### Calculated elastic constant C33, shear modulus, mean nearest-neighbour distance and density of crystals of three elements

For 9 crystals of three elements, the elastic constant C33, shear modulus, mean nearest-neighbour distance and density were calculated with EAM, using LAMMPS. The values are given in the table below.

| crystal | structure | C33 (GPa) | shear modulus (GPa) | mean nearest-neighbour distance (Å) | density (g/cm³) |
|---|---|---|---|---|---|
| AlCoNi | P3m1 | 318 | 69.42 | 2.4800 | 6.827 |
| FeNi2Cu | R3m | 281 | 60.14 | 2.5019 | 8.671 |
| Fe2Co2Ni | R3m | 276 | 47.55 | 2.5114 | 8.477 |
| FeCoPt | P3m1 | 269 | 48.36 | 2.5282 | 13.947 |
| CoPdPt | I4mm | 276 | 69.51 | 2.6096 | 14.699 |
| AlCu2Ag | R3m | 181 | 31.43 | 2.6340 | 7.441 |
| Fe2CoPd5 | P4/mmm | 232 | 59.22 | 2.6642 | 10.681 |
| TiFePd6 | P4/mmm | 194 | 43.30 | 2.7167 | 10.383 |
| Zr2FeAu3 | R-3m | 202 | 41.53 | 2.8168 | 12.680 |

In this set, the shear modulus is highest for CoPdPt and lowest for AlCu2Ag, with values of 69.51 GPa and 31.43 GPa. Crystals with a higher shear modulus mostly have a higher elastic constant C33 as well. This does not hold for Fe2CoPd5 and Fe2Co2Ni. The shear modulus of Fe2CoPd5 is higher (59.22 GPa against 47.55 GPa), but its elastic constant C33 is lower (232 GPa against 276 GPa). A mean shear modulus of 58.81 GPa is found for the 5 crystals that contain cobalt, compared with 44.10 GPa for the rest.